The table lists band gap, lattice parameter a and density for 6 crystals of space group Pn-3m that contain selenium. All values were calculated at the r2SCAN level with GPAW.

| crystal | band gap (eV) | a (Å) | density (g/cm³) |
|---|---|---|---|
| Li2Se | 3.017 | 5.5125 | 1.8 |
| Au2Se | 2.011 | 5.5551 | 9.2 |
| Cu2Se | 1.929 | 5.1754 | 4.9 |
| Na2Se | 1.853 | 6.2519 | 1.7 |
| Ag2Se | 1.706 | 5.6524 | 5.4 |
| In2Se | 0.000 | 6.7263 | 3.4 |

Band gap: maximum 3.017 eV for Li2Se, minimum 0.000 eV for In2Se. A larger lattice parameter a mostly goes with a smaller band gap. The tendency does not hold for Li2Se compared with Cu2Se. Although Li2Se has the larger lattice parameter a (5.5125 Å, against 5.1754 Å for Cu2Se), its band gap of 3.017 eV is larger than the 1.929 eV of Cu2Se.